**Bulk modulus, maximum zone-centre phonon frequency without LO shift and elastic constant C44 of crystals of space group F-43m**

Below are 8 crystals of space group F-43m with their bulk modulus, maximum zone-centre phonon frequency without LO shift and elastic constant C44. We computed them with PBEsol, using VASP.

```
crystal,bulk modulus (GPa),"max. phonon at Γ, no LO shift (cm⁻¹)",C44 (GPa)
Si5CN8,314.4,1049.02,230
TaRhWMo,275.6,222.48,117
TiAlIrW,226.5,322.79,115
ZnGa4CdO8,178.1,737.26,91
LiMgPdSb,80.8,327.91,60
Li2InNi,64.2,414.27,49
MgZnFeH6,95.6,1961.55,48
CsRbZrI6,11.4,180.24,8
```

The elastic constant C44 is highest for Si5CN8, with 230 GPa, and lowest for CsRbZrI6, with 8 GPa. Where the elastic constant C44 is higher, the bulk modulus is usually higher too. Compare LiMgPdSb and MgZnFeH6. LiMgPdSb has a higher elastic constant C44 (60 GPa, against 48 GPa for MgZnFeH6), but a lower bulk modulus (80.8 GPa, against 95.6 GPa).